The table lists formation energy, bulk modulus, entropy at 298 K and heat capacity at 300 K for 6 crystals that contain selenium, calculated with PBEsol in VASP.

| crystal | structure | formation energy (eV/atom) | bulk modulus (GPa) | entropy at 298 K (J/(K·mol of atoms)) | isobaric heat capacity at 300 K (J/(K·mol of atoms)) |
|---|---|---|---|---|---|
| MgSe | wurtzite | -1.221 | 48 | 33.4 | 23 |
| ScSe | rock salt | -1.668 | 92 | 34.8 | 25 |
| NaGaSe2 | R-3m | -0.731 | 48 | 37.9 | 25 |
| Cd4TeSe3 | P-43m | -0.503 | 49 | 44.3 | 24 |
| Hg2TeSe | R3m | -0.158 | 46 | 51.6 | 24 |
| Tl2Bi2TeSe3 | Cm | -0.379 | 39 | 52.0 | 25 |

- Of all entries, Hg2TeSe has the highest formation energy (-0.158 eV/atom) and ScSe the lowest formation energy (-1.668 eV/atom).
- In most pairs, the crystal with the higher entropy at 298 K also has the higher formation energy.
- ScSe and MgSe go against this. The entropy at 298 K is 34.8 J/(K·mol of atoms) for ScSe and 33.4 J/(K·mol of atoms) for MgSe, while the formation energy is -1.668 eV/atom for ScSe and -1.221 eV/atom for MgSe, so ScSe has the lower formation energy despite its higher entropy at 298 K.
- A mean formation energy of -0.347 eV/atom holds for the 3 crystals that contain tellurium, compared with -1.207 eV/atom for the others.